The table lists the distance to the site's neighbours and change in volume per atom of 13 point defects in crystals that contain arsenic, calculated with PET-OMAD-S in UPET 0.3.1.

```
crystal      crystal structure                                           defect  mean distance to neighbours (Å)  change in volume (%)
Cu4SbAs                   P4mm                       Ge-doped, cell of 24 atoms                           2.6279                 -0.33
Ga5AsP4                   Imm2                                           20% Si                           2.2809                 -1.51
AlGaInAs3                 Pmm2                                           25% Zn                           2.4436                 -0.26
GaAs                      Pa-3                       Si-doped, cell of 32 atoms                           2.4136                 -0.61
In4SbAs3                 P-42m  8.33% Se, +3% biaxial strain in the (001) plane                           2.7888                  0.31
Al2In3SbAs4                 Cm                       Ge-doped, cell of 30 atoms                           2.4887                 -1.20
GaIn3AsP3                 Pmm2                                         8.33% Cd                           2.5416                 -0.18
Ga7SbAs3P3                Imm2                       Sn-doped, cell of 28 atoms                           2.5698                  1.80
YCuAs2                  P4/nmm                       Si-doped, cell of 32 atoms                           2.8389                 -0.17
Ga2AsP                   P-4m2  12.5% Si, +1% biaxial strain in the (001) plane                           2.3705                 -0.59
GaIn4As5                   R3m                        N-doped, cell of 30 atoms                           2.2289                 -3.87
BeGeAs2                    R3m                       Te-doped, cell of 28 atoms                           2.6304                  2.24
LaAs                 rock salt                                         6.25% Sn                           3.1788                  1.13
```

A larger distance to the site's neighbours is, in most cases, accompanied by a larger change in volume per atom. The trend does not hold for Si-doped YCuAs2 and Sn-doped Ga7SbAs3P3. Although the distance to the site's neighbours of Si-doped YCuAs2 is larger (2.8389 Å compared with 2.5698 Å), its change in volume per atom is smaller, at -0.17 % against 1.80 %. Of the crystals in the table, Te-doped BeGeAs2 has the largest change in volume per atom (2.24 %) and N-doped GaIn4As5 the smallest change in volume per atom (-3.87 %). Although their distance to the site's neighbours is almost equal, at 2.6279 Å for Ge-doped Cu4SbAs and 2.6304 Å for Te-doped BeGeAs2, the two differ clearly in change in volume per atom: -0.33 % against 2.24 %.